In VASP 6.6.1, we ran revTPSS calculations on 9 crystals that contain titanium. The table holds the resulting densities of states near the Fermi level. For the structure relaxation, r2SCAN was used, which is not the method behind the values shown here. You do not need a calculation for the mean atomic mass: it is determined by the formula alone.

```
crystal     structure  mean atomic mass (u)  DOS within 0.2 eV of the Fermi level (states/eV per atom)
Ti4CN3           Cmmm                 30.69                                                       0.36
Ti3MoN2          Imm2                 44.59                                                       0.71
TiNbSiC           R3m                 45.22                                                       0.60
ZrTiNb2Si4       Pmm2                 54.66                                                       0.50
TiTaAl4          Amm2                 56.12                                                       0.41
Ti3Cu2Mo        P-3m1                 61.11                                                       1.11
CaTiPd4P4        C2/m                 63.75                                                       0.45
Ti3Sb           Pm-3n                 66.34                                                       1.66
Hf4TiN5        I4/mmm                 83.19                                                       0.34
```

With 1.66 states/eV per atom, the density of states near the Fermi level of Ti3Sb is the highest in this table. The density of states near the Fermi level of Hf4TiN5, 0.34 states/eV per atom, is the lowest. If you sort the crystals by mean atomic mass, the density of states near the Fermi level column shows no clear pattern.